## Computed lattice parameter a and maximum zone-centre phonon frequency without LO shift of some crystals of the Cu3Au type

Here we compare 15 crystals of the Cu3Au type by their lattice parameter a and maximum zone-centre phonon frequency without LO shift. The values are not measured but calculated, with r2SCAN in VASP.

```
crystal,a (Å),"max. phonon at Γ, no LO shift (cm⁻¹)"
BaIn3,4.9953,117.6
SrIn3,4.8314,140.5
CaPb3,4.9169,149.8
Ag3Au,4.1086,160.1
PtRu3,3.8228,187.9
Zr3Ag,4.3986,189.7
TaPd3,3.9448,201.3
Pt3Rh,3.9100,203.3
YGa3,4.2473,211.7
Co3Pt,3.6547,223.4
Cu3Pt,3.6879,236.5
Ni3Pd,3.6105,273.5
GaFe3,3.6405,306.2
ScAl3,4.0857,346.5
CrAl3,3.8930,362.9
```

There is a tendency for maximum zone-centre phonon frequency without LO shift and lattice parameter a to run in opposite directions: a higher maximum zone-centre phonon frequency without LO shift generally comes with a smaller lattice parameter a. An exception is YGa3: its maximum zone-centre phonon frequency without LO shift is higher than that of PtRu3 (211.7 cm⁻¹ against 187.9 cm⁻¹), yet its lattice parameter a is larger (4.2473 Å against 3.8228 Å). ScAl3 and Co3Pt also run against the tendency. Although the maximum zone-centre phonon frequency without LO shift of ScAl3 is higher (346.5 cm⁻¹, compared with 223.4 cm⁻¹ for Co3Pt), its lattice parameter a is larger, at 4.0857 Å as opposed to 3.6547 Å. Looking down the column for maximum zone-centre phonon frequency without LO shift, we find the highest value for CrAl3 (362.9 cm⁻¹) and the lowest for BaIn3 (117.6 cm⁻¹).